Films with (001) faces: minimum direct gap, ionisation energy and electron affinity

The table lists the minimum direct gap, ionisation energy and electron affinity of 18 films with (001) faces. All values were calculated with LDA in CP2K. The geometries used here come from an earlier relaxation with PBE.

| crystal | crystal structure | film | minimum direct gap (eV) | ionisation energy (eV) | electron affinity (eV) |
|---|---|---|---|---|---|
| Sc5PN4(001) | I4/m | 4.8 Å | 0.432 | 4.595 | 4.2 |
| Al2O3(001) | C2/m | 5.5 Å | 2.845 | 6.873 | 4.0 |
| MgZnO2(001) | I4_1/amd | 6.5 Å | 2.524 | 4.957 | 3.8 |
| AgCl(001) | rock salt | 16.8 Å | 1.919 | 5.917 | 5.3 |
| La2SO6(001) | C2/c | 16.1 Å | 4.269 | 5.131 | 1.1 |
| Si(001) | Ia-3 | 6.7 Å, H-capped | 1.116 | 4.333 | 3.6 |
| Sc4InN5(001) | I4/m | 6.8 Å | 1.135 | 4.368 | 3.2 |
| Na2SO4(001) | Fddd | 15.6 Å | 4.441 | 7.134 | 2.7 |
| SiGe6(001) | C2/m | 9.2 Å, H-capped | 0.985 | 4.186 | 3.4 |
| Sc2AlN3(001) | Immm | 9.2 Å | 0.901 | 3.650 | 2.8 |
| TiO2(001) | I4_1/amd | 19.4 Å | 1.644 | 6.504 | 5.2 |
| CaZnF4(001) | I4_1/a | 8.4 Å | 4.770 | 8.685 | 3.9 |
| MgTiO3(001) | C2/m | 11.8 Å | 2.280 | 8.380 | 6.1 |
| MgTi2O5(001) | Cmcm | 10.1 Å | 2.452 | 6.438 | 4.4 |
| MgGeO3(001) | C2/m | 5.9 Å | 2.246 | 6.973 | 4.9 |
| KSbSe2(001) | P2/c | 12.5 Å | 0.967 | 5.102 | 4.1 |
| KIO4(001) | I4_1/a | 13.0 Å | 2.554 | 7.881 | 5.3 |
| AlGaS3(001) | C2/m | 13.8 Å | 1.389 | 6.501 | 5.3 |

There is a tendency for ionisation energy and minimum direct gap to move in the same direction. Crystals with a higher ionisation energy mostly show a larger minimum direct gap. Compare MgGeO3(001) with La2SO6(001). The ionisation energy is 6.973 eV for MgGeO3(001) and 5.131 eV for La2SO6(001). The minimum direct gap, however, is 2.246 eV for MgGeO3(001) and 4.269 eV for La2SO6(001), so that of MgGeO3(001) is smaller.